Calculated density and volume per atom for crystals that contain yttrium

PBEsol calculations in GPAW gave the density and volume per atom listed here for 18 crystals that contain yttrium. Mean atomic masses come from the formulas, not from the calculations.

| crystal | structure | mean atomic mass (u) | density (g/cm³) | volume per atom (Å³) |
|---|---|---|---|---|
| YCo3B2 | P6/mmm | 47.89 | 7.524 | 10.6 |
| YScAl2O6 | R3 | 28.38 | 4.457 | 10.6 |
| YScN2 | R-3m | 40.47 | 5.305 | 12.7 |
| YInN2 | R-3m | 57.94 | 7.231 | 13.3 |
| Y2C3 | I-43d | 42.77 | 5.285 | 13.4 |
| YCr6Ge6 | P6/mmm | 64.36 | 7.666 | 13.9 |
| Y3CF5 | P-62m | 41.52 | 4.866 | 14.2 |
| YNi2Si2 | I4/mmm | 52.49 | 5.975 | 14.6 |
| Y2Hf2O7 | C2/m | 58.80 | 6.112 | 16.0 |
| YVSi2S2 | P4mm | 43.36 | 4.444 | 16.2 |
| YRu2Si2 | I4/mmm | 69.44 | 7.080 | 16.3 |
| YPt2Mo | Amm2 | 143.75 | 13.572 | 17.6 |
| Y3InP2N2 | P4/mmm | 58.94 | 5.386 | 18.2 |
| YNbPt2 | Amm2 | 142.99 | 12.631 | 18.8 |
| YAl2SiGe | P3m1 | 48.72 | 4.041 | 20.0 |
| YPtSn2 | P4/mmm | 130.35 | 10.230 | 21.2 |
| RbYCdN2 | P-4m2 | 62.96 | 4.601 | 22.7 |
| Y2PCl3 | P4/mmm | 52.52 | 3.356 | 26.0 |

- Density and mean atomic mass mostly rise together: a higher density usually means a higher mean atomic mass.
- Compare YCo3B2 and RbYCdN2: the density of YCo3B2 is higher (7.524 g/cm³ against 4.601 g/cm³), but its mean atomic mass is lower (47.89 u against 62.96 u).
- RbYCdN2 is less dense than YCo3B2 despite its heavier atoms, because they take up more room (22.7 Å³ per atom against 10.6 Å³).
- The 3 crystals that contain platinum have a mean density of 12.144 g/cm³, the others one of 5.555 g/cm³.

Calculations like these leave open whether all the crystals can be made. Some of them exist only on paper.